For 14 crystals that contain tungsten, the density and mean nearest-neighbour distance were obtained from PET-OMAD-S calculations in UPET 0.3.1 and are collected in the following table.

```
crystal	structure	density (g/cm³)	mean nearest-neighbour distance (Å)
Hf3W3Bi2	R32	16.35	2.7444
Ta3WC4	Pm-3m	14.93	2.2087
Ta5WC6	Cmmm	14.83	2.2003
WC	zinc blende	12.82	2.0198
Ti2W	I4/mmm	9.64	2.6860
TaWSi4	P4/mmm	9.52	2.6204
ZnWO4	P2/c	7.92	1.8772
TiWO4	I-4m2	7.49	1.9551
ReWO6	Pmma	7.18	1.8786
WSi2C3	I-4m2	6.86	1.9119
Ta2Al12WMo	Pmmm	6.60	2.6899
WSnO5	Pmn2_1	6.46	1.8860
Al4W	Cm	6.12	2.6115
HfWS5	I4mm	3.66	2.2791
```

The lowest density is obtained for HfWS5, with 3.66 g/cm³, and the highest for Hf3W3Bi2, with 16.35 g/cm³. No clear relation between the mean nearest-neighbour distance and the density is apparent in this table. When the crystals are grouped, the 4 that contain carbon show a mean density of 12.36 g/cm³, while the remainder show 8.09 g/cm³.